**A look at distance to the site's neighbours and density of states near the Fermi level in point defects in crystals that contain vanadium**

For 12 point defects in crystals that contain vanadium, we calculated the distance to the site's neighbours and density of states near the Fermi level with PBEsol, using the unnamed code, and gathered the results in the table.

| crystal | crystal structure | defect | mean distance to neighbours (Å) | DOS within 0.4 eV of the Fermi level (states/eV per atom) |
|---|---|---|---|---|
| ZrV2 | cubic Laves | 25% Hf | 3.026 | 1.71 |
| V3Pd | Pm-3n | Ti-doped, cell of 32 atoms | 2.790 | 1.30 |
| V3Cu2 | I4/mmm | Pd-doped, cell of 25 atoms | 2.721 | 0.79 |
| VIr | P4/mmm | W-doped, cell of 32 atoms | 2.696 | 1.02 |
| V3Ir | Pm-3n | 12.5% Pt | 2.663 | 0.86 |
| VCo2WSi2 | Pmc2_1 | 12.5% Ni | 2.572 | 0.70 |
| V2SbTeS | P2_1/m | 25% Fe | 2.513 | 0.68 |
| VCrAs2 | Pmc2_1 | 12.5% P | 2.504 | 0.79 |
| ZrV2CN2 | P3m1 | 12.5% S | 2.409 | 0.49 |
| VMoN2 | P-3m1 | P-doped, cell of 36 atoms | 2.252 | 0.46 |
| Ta2VC3 | Immm | Ti-doped, cell of 30 atoms | 2.164 | 0.42 |
| NbVO4 | I4_1md | 25% W | 1.952 | 0.44 |

Of all the crystals here, ZrV2 with 25% Hf has the largest distance to the site's neighbours (3.026 Å) and NbVO4 with 25% W the smallest (1.952 Å). Crystals with a larger distance to the site's neighbours tend to have a higher density of states near the Fermi level as well, though not in every case. Not every crystal fits. Pd-doped V3Cu2 has a distance to the site's neighbours of 2.721 Å and V3Ir with 12.5% Pt one of 2.663 Å, so the distance to the site's neighbours of Pd-doped V3Cu2 is larger. Yet the density of states near the Fermi level of Pd-doped V3Cu2 is lower: 0.79 states/eV per atom against 0.86 states/eV per atom.